# Crystals of space group R-3c: volume per atom and density

Using the unnamed code with PBE, we calculated the volume per atom and density of 17 crystals of space group R-3c. The table summarises these values. Unlike the other columns, the mean atomic mass needs no calculation of the crystal. The formula fixes it.

```
crystal  volume per atom (Å³)  density (g/cm³)  mean atomic mass (u)
Bi3P2                   27.88             8.21                   138
Pb3Se                   31.97             9.10                   175
Sc3H2                   14.61             3.11                    27
CaPtS3                  19.59             5.62                    66
Si3O                    12.89             3.23                    25
Ga3N2                   16.43             4.79                    47
Zr3Cl2                  20.01             5.72                    69
Pb                      32.54            10.57                   207
Zr3S2                   19.81             5.66                    68
Pb2Cl3                  28.69             6.03                   104
Be2Cl3                  21.64             1.91                    25
AlTlCl3                 26.34             4.26                    68
Sb2As3                  28.50             5.46                    94
V2O3                     9.73             5.12                    30
AlP3                    18.36             2.71                    30
Bi2F3                   20.27             7.78                    95
B2I3                    34.50             3.87                    80
```

The volume per atom ranges from 9.73 Å³ for V2O3 up to 34.50 Å³ for B2I3. There is a general tendency for the mean atomic mass to be higher in crystals whose volume per atom is larger. An exception appears with Be2Cl3 and Ga3N2. The mean atomic mass of Be2Cl3 is lower (25 u, against 47 u for Ga3N2), even though Be2Cl3 has the larger volume per atom (21.64 Å³, against 16.43 Å³). Averaged over the 3 crystals that contain lead, the volume per atom is 31.07 Å³, compared with 20.75 Å³ for the remaining crystals.